## A comparison of films with (11-20) faces that contain oxygen by ionisation energy and minimum direct gap

For this report I calculated the ionisation energy and minimum direct gap of 17 films with (11-20) faces that contain oxygen with PBE, using SIESTA, and the results are collected in the table. The crystal structures used here had already been relaxed with PBEsol.

| crystal | crystal structure | film | ionisation energy (eV) | minimum direct gap (eV) |
|---|---|---|---|---|
| KSbO3(11-20) | R-3 | 10.8 Å | 6.1 | 2.398 |
| MgScGaO4(11-20) | R3m | 4.9 Å | 5.4 | 3.207 |
| CdSnO3(11-20) | R-3 | 5.5 Å | 6.6 | 1.408 |
| AlInCdO4(11-20) | R3m | 8.3 Å | 5.7 | 1.301 |
| SrMoSnO6(11-20) | P312 | 8.0 Å | 6.9 | 1.452 |
| CdAs2O6(11-20) | P-31m | 7.3 Å | 7.4 | 1.609 |
| MgAlInO4(11-20) | R3m | 6.6 Å | 5.8 | 2.019 |
| ScAlO3(11-20) | R3c | 10.1 Å | 6.5 | 3.905 |
| Li2NbBiO6(11-20) | R-3 | 5.2 Å | 6.6 | 1.198 |
| Sc2O3(11-20) | R-3 | 5.4 Å | 5.6 | 3.653 |
| CuScO2(11-20) | P6_3/mmc | 6.4 Å | 4.2 | 2.410 |
| AlAuO2(11-20) | R-3m | 7.2 Å | 4.5 | 0.733 |
| ScZnAlO4(11-20) | R3m | 8.0 Å | 5.8 | 3.332 |
| La3YO6(11-20) | P3m1 | 5.8 Å | 3.5 | 3.146 |
| ScGaHgO4(11-20) | R3m | 5.0 Å | 6.3 | 2.579 |
| YZnPO(11-20) | R-3m | 9.6 Å | 3.9 | 1.310 |
| LiTaO3(11-20) | R3c | 7.7 Å | 6.9 | 3.057 |

As far as this table shows, the minimum direct gap does not follow the ionisation energy in any obvious way. I found that AlInCdO4(11-20) and ScZnAlO4(11-20) are very close in ionisation energy, with 5.7 eV and 5.8 eV, while the minimum direct gap is 1.301 eV for the first and 3.332 eV for the second. Of all the crystals in the table, CdAs2O6(11-20) has the highest ionisation energy (7.4 eV) and La3YO6(11-20) the lowest (3.5 eV).